Crystals of three elements: net spin moment per atom and degree of spin polarisation near the Fermi level

For 13 crystals of three elements, the net spin moment per atom and degree of spin polarisation near the Fermi level were computed with RPBE, using SIESTA. The results are given in the table. All structures used here were first relaxed with PBE. No calculation was needed for the mean atomic mass, since it follows from the formula.

```
crystal	structure	net moment per atom (μB)	mean atomic mass (u)	degree of spin polarisation (%)
Al2CoPt	P4/mmm	0.20	77.0	25
Hf2CrN3	P-3m1	0.34	75.2	5
SrRuO3	I4/mcm	0.38	47.3	38
TaCo2Ni	Pmm2	0.57	89.4	41
NbCo2Ni	Pmm2	0.60	67.4	38
FeIrP	Amm2	0.70	93.0	64
FeCoP	Amm2	0.70	48.6	71
TaCoRe	P3m1	0.72	142.0	52
VCo2Si	Heusler	0.74	49.2	73
MnFeNi6	P4/mmm	1.26	57.9	43
FeCoNi	Imm2	1.66	57.8	72
Fe7NiN2	P4/mmm	1.83	47.8	65
Fe3Co2Ni	Cmmm	2.10	57.3	69
```

The net spin moment per atom and the degree of spin polarisation near the Fermi level tend to go together in this table: a larger net spin moment per atom usually comes with a higher degree of spin polarisation near the Fermi level. The trend does not hold for MnFeNi6 and FeCoP. The net spin moment per atom is 1.26 μB for MnFeNi6 and 0.70 μB for FeCoP, while the degree of spin polarisation near the Fermi level is 43 % and 71 % respectively, so the degree of spin polarisation near the Fermi level of MnFeNi6 is lower.